Calculations with MACE-MPA-0 in MACE supply the elastic constant C44, formation energy and elastic constant C33 of 9 crystals of space group P4/mmm that contain oxygen, and these values make up the table below.

| crystal | C44 (GPa) | formation energy (eV/atom) | C33 (GPa) |
|---|---|---|---|
| TiCdSO2 | 25.71 | −1.804 | 148.7 |
| Sr2HfPbO6 | 64.83 | −2.635 | 276.4 |
| KYSn2O6 | 78.46 | −2.174 | 308.8 |
| RbHf2AlO6 | 53.88 | −3.071 | 334.9 |
| Ca2AlAuO4 | 26.29 | −1.993 | 172.6 |
| Eu2ZrTiO6 | 79.04 | −3.278 | 314.5 |
| Ba2TaRuO6 | 79.13 | −2.548 | 198.7 |
| Ba3Zr2HfO9 | 80.47 | −3.429 | 290.2 |
| Mg5ZnO6 | 123.00 | −2.601 | 253.0 |

Among these crystals, TiCdSO2 has the highest formation energy and Ba3Zr2HfO9 the lowest. The elastic constant C33 and the formation energy tend to move in opposite directions: where the elastic constant C33 is higher, the formation energy is mostly lower. Consider, as a counterexample, KYSn2O6 and Sr2HfPbO6. The elastic constant C33 is 308.8 GPa for KYSn2O6 and 276.4 GPa for Sr2HfPbO6, whereas the formation energy is −2.174 eV/atom and −2.635 eV/atom, so the formation energy of KYSn2O6 is higher despite its higher elastic constant C33. A second exception is found in RbHf2AlO6 and Ba3Zr2HfO9: RbHf2AlO6 has the higher elastic constant C33 (334.9 GPa against 290.2 GPa), yet its formation energy of −3.071 eV/atom is higher than that of Ba3Zr2HfO9, which is −3.429 eV/atom. A comparison of KYSn2O6 and Eu2ZrTiO6 is instructive. Their elastic constants C33 nearly coincide, at 308.8 GPa and 314.5 GPa, while their formation energies are −2.174 eV/atom and −3.278 eV/atom. For the 3 crystals that contain hafnium, the mean formation energy amounts to −3.045 eV/atom, compared with −2.400 eV/atom for the remainder of the table.